The following table lists 9 point defects in crystals that contain magnesium together with their density of states near the Fermi level, distance to the site's neighbours and change in volume per atom, values that were obtained from PBEsol calculations carried out in VASP.

| crystal | crystal structure | defect | DOS within 0.4 eV of the Fermi level (states/eV per atom) | mean distance to neighbours (Å) | change in volume (%) |
|---|---|---|---|---|---|
| Sr4LiMg | I422 | Cu-doped, cell of 24 atoms | 1.1 | 3.4766 | -2.41 |
| Mg2AsH | P4/mmm | Te-doped, cell of 32 atoms | 0.1 | 2.9459 | 2.80 |
| Mg2Ag5 | Immm | 25% Au | 0.3 | 2.9082 | -2.12 |
| LaMg2Ni | Cmcm | 16.7% Pd | 0.6 | 2.8642 | 1.11 |
| Li2Mg3As2Se | P4/mmm | 8.33% Sb | 0.2 | 2.8329 | 1.69 |
| LiMgSb | half-Heusler | Bi-doped, cell of 24 atoms | 0.2 | 2.7657 | 0.92 |
| MgAu2Sn2Pb | R3m | 25% Ge | 0.4 | 2.7415 | -2.36 |
| MgZrGaRu | F-43m | Ti-doped, cell of 32 atoms | 0.6 | 2.6646 | -1.20 |
| Mg6ZnCrO8 | P4/mmm | P-doped, cell of 32 atoms | 0.0 | 2.2860 | 5.81 |

As a rough tendency, rather than a strict rule, the density of states near the Fermi level is lower for those crystals whose change in volume per atom is larger. An exception can be seen in LaMg2Ni with 16.7% Pd compared with Mg2Ag5 with 25% Au, since LaMg2Ni with 16.7% Pd has a larger change in volume per atom (1.11 % as opposed to -2.12 %) but a higher density of states near the Fermi level (0.6 states/eV per atom as opposed to 0.3 states/eV per atom). Of all the crystals listed, Cu-doped Sr4LiMg shows the highest density of states near the Fermi level (1.1 states/eV per atom), while the lowest density of states near the Fermi level belongs to P-doped Mg6ZnCrO8 (0.0 states/eV per atom).